Calculated electronic permittivity, static permittivity, band gap and birefringence of crystals that contain titanium

I calculated the electronic permittivity, static permittivity, band gap and birefringence for 11 crystals that contain titanium with r2SCAN+D3(BJ)-ATM, using the unnamed plane-wave code, and list the results below.

| crystal | electronic relative permittivity | static relative permittivity | band gap (eV) | birefringence, extraordinary less ordinary index |
|---|---|---|---|---|
| TiO2 (Fd-3m) | 2.983 | 6.7 | 3.802 | 0.00 |
| SrCaTi2O6 (R3) | 4.351 | 16.9 | 4.082 | -0.22 |
| CaTiO3 (R-3) | 4.365 | 17.7 | 4.160 | -0.22 |
| Sr2TiO4 (I4/mmm) | 4.554 | 53.3 | 2.437 | -0.05 |
| Sr2ZrTiO6 (I4/m) | 4.838 | 67.1 | 3.135 | 0.01 |
| TiGeO4 (I-4m2) | 4.848 | 16.2 | 2.829 | 0.02 |
| Ba2HfTiO6 (Fm-3m) | 5.038 | 75.5 | 2.918 | 0.00 |
| TiZnO3 (R-3) | 5.321 | 23.8 | 3.483 | -0.23 |
| Ti2SiGeO8 (I-4m2) | 5.425 | 31.4 | 3.124 | -0.01 |
| HfTiO4 (I4_1md) | 5.570 | 183.6 | 2.790 | 0.15 |
| Zr2TiZn3N6 (P31m) | 8.600 | 52.6 | 2.049 | -0.35 |

Crystals with a higher electronic permittivity mostly have a smaller band gap. TiZnO3 goes against this. Its electronic permittivity is higher than that of Sr2TiO4 (5.321 against 4.554), yet its band gap is larger (3.483 eV against 2.437 eV). I see the same kind of exception when comparing CaTiO3 with TiO2. The electronic permittivity of CaTiO3 is higher, 4.365 against 2.983, yet the band gap of CaTiO3 is larger, 4.160 eV against 3.802 eV for TiO2. CaTiO3 has the largest band gap in the table, at 4.160 eV, and Zr2TiZn3N6 the smallest, at 2.049 eV.